**Calculated Young's modulus and transverse speed of sound of crystals of three elements**

The following table gathers 16 crystals of three elements, together with their Young's modulus and transverse speed of sound as calculated at the PET-OMat-S level in UPET 0.3.1. The mean atomic mass in the table is not a result of the calculations, since it follows directly from the chemical formula.

| crystal | structure | mean atomic mass (u) | Young's modulus (GPa) | transverse speed of sound (km/s) |
|---|---|---|---|---|
| MnHgTe2 | R3m | 127.7 | 33 | 1.42 |
| In2SbP | R-3m | 95.6 | 49 | 1.72 |
| AlGaSe3 | Cc | 66.7 | 34 | 1.79 |
| ZnSiSb2 | R3m | 84.2 | 46 | 1.89 |
| Ba2MgS3 | P-3m1 | 65.9 | 51 | 2.22 |
| Nb3AlRu2 | P4/mmm | 84.6 | 176 | 2.79 |
| NiRu3Si8 | Cmmm | 48.9 | 127 | 2.91 |
| Nb4V2C3 | P-3m1 | 56.6 | 175 | 3.00 |
| Ga2InP3 | P3m1 | 57.9 | 100 | 3.07 |
| Lu2Ru3Si5 | Ibam | 79.4 | 208 | 3.14 |
| Cr3CuN | Pm-3m | 46.7 | 231 | 3.52 |
| Al7In2Ni6 | R3 | 51.4 | 187 | 3.60 |
| Mg2SnO4 | Pbam | 33.0 | 168 | 3.71 |
| Zr2Hf3C5 | C2/m | 77.8 | 394 | 4.00 |
| MoSiGe | Cmmm | 65.6 | 335 | 4.33 |
| VMoB2 | Amm2 | 42.1 | 488 | 5.30 |

The transverse speed of sound ranges from 1.42 km/s for MnHgTe2 up to 5.30 km/s for VMoB2. There is a general tendency in the table for the Young's modulus to increase as the transverse speed of sound increases. Not every pair follows the trend. Compare Ga2InP3 and Nb3AlRu2: the transverse speed of sound is 3.07 km/s for Ga2InP3 and 2.79 km/s for Nb3AlRu2, while the Young's modulus is 100 GPa and 176 GPa, so here the Young's modulus is lower for the crystal whose transverse speed of sound is higher. Likewise, the Young's modulus of Mg2SnO4, 168 GPa, is lower than that of Lu2Ru3Si5, 208 GPa, even though the transverse speed of sound of Mg2SnO4 is higher (3.71 km/s versus 3.14 km/s).